# Calculated gap between filled and empty levels and defect formation energy for point defects in crystals that contain bismuth

The table below lists the gap between filled and empty levels and defect formation energy of 9 point defects in crystals that contain bismuth, all calculated with PBE+D3(BJ) in ABINIT.

\begin{tabular}{lrrrr}
\hline
crystal & crystal structure & defect & gap between filled and empty levels (eV) & defect formation energy (eV) \\
\hline
BiSCl & Pnma & S vacancy, cell of 23 atoms & 1.53 & 1.720 \\
Bi4Te3S3 & Cm & Te vacancy (next to 6 Bi), cell of 29 atoms & 0.38 & 1.567 \\
BiSb3Te4Se2 & Cm & Te vacancy (site 1 of 4), cell of 29 atoms & 0.21 & 1.508 \\
BiSb3Te3Se3 & Cm & Se vacancy (next to 2 Bi and 4 Sb), cell of 29 atoms & 0.20 & 2.026 \\
Bi5SbTe8Se & Cm & Se-on-Te antisite (site 6 of 8), cell of 30 atoms & 0.16 & -0.175 \\
BiSbTe2Se & Cm & Te interstitial, cell of 31 atoms & 0.11 & 1.486 \\
Bi3Te2Se & P3m1 & Bi-on-Se antisite (3-fold site), cell of 36 atoms & 0.00 & 0.906 \\
Bi2I5Br & Cm & Bi interstitial, cell of 25 atoms & 0.00 & 1.463 \\
BiSeBr & Pnma & H interstitial, cell of 25 atoms & 0.00 & 1.222 \\
\hline
\end{tabular}

The defect formation energy and the gap between filled and empty levels mostly rise together here. The Bi interstitial in Bi2I5Br and the Se-on-Te antisite in Bi5SbTe8Se go against this. Although the Bi interstitial in Bi2I5Br has the higher defect formation energy of the two, 1.463 eV against -0.175 eV, its gap between filled and empty levels is smaller, 0.00 eV against 0.16 eV. Likewise, the Se vacancy in BiSb3Te3Se3 has a higher defect formation energy than the Te vacancy in Bi4Te3S3 (2.026 eV and 1.567 eV, respectively), while its gap between filled and empty levels is smaller (0.20 eV against 0.38 eV). The mean gap between filled and empty levels is 0.11 eV for the 6 crystals that contain selenium and 0.64 eV for those that do not. Each defect is neutral, and its energy is computed for atoms exchanged with the pure elements.